The table below lists the elastic constant C11, Debye temperature, Young's modulus and bulk modulus of 13 crystals of three elements, calculated with PET-OMat-S in UPET.

| crystal | structure | C11 (GPa) | elastic Debye temperature (K) | Young's modulus (GPa) | bulk modulus (GPa) |
|---|---|---|---|---|---|
| NaHgCl2 | P4/mmm | 34.80 | 116 | 14 | 26.9 |
| MgGeN2 | I-42d | 233.15 | 625 | 204 | 143.5 |
| NbVO4 | P-42_1m | 254.38 | 585 | 206 | 193.8 |
| RbSnBr3 | cubic perovskite | 44.59 | 146 | 22 | 19.4 |
| Al4Sb3As | R3m | 95.91 | 296 | 75 | 52.0 |
| GaBN2 | R3m | 343.83 | 781 | 309 | 226.6 |
| RbLiSe | P4/nmm | 40.71 | 215 | 33 | 21.1 |
| LaPd2Si3 | P6/mmm | 153.52 | 295 | 97 | 108.2 |
| Al4As3P | R3m | 132.36 | 410 | 103 | 70.9 |
| V2Ni9W | R3m | 348.21 | 435 | 225 | 214.6 |
| TiMoN2 | P312 | 470.84 | 773 | 454 | 298.6 |
| LaFe3Si2 | P6/mmm | 174.24 | 394 | 149 | 117.8 |
| ThAl8Fe4 | I4/mmm | 269.81 | 507 | 201 | 120.5 |

No crystal here exceeds TiMoN2 in bulk modulus, and none falls below RbSnBr3, whose value of 19.4 GPa compares with 298.6 GPa for TiMoN2. On the whole, the bulk modulus follows the Young's modulus. Where the Young's modulus is higher, the bulk modulus is usually higher too. Among the crystals that break the pattern are RbSnBr3 and NaHgCl2, where a higher Young's modulus for RbSnBr3 (22 GPa against 14 GPa) goes with a lower bulk modulus (19.4 GPa against 26.9 GPa).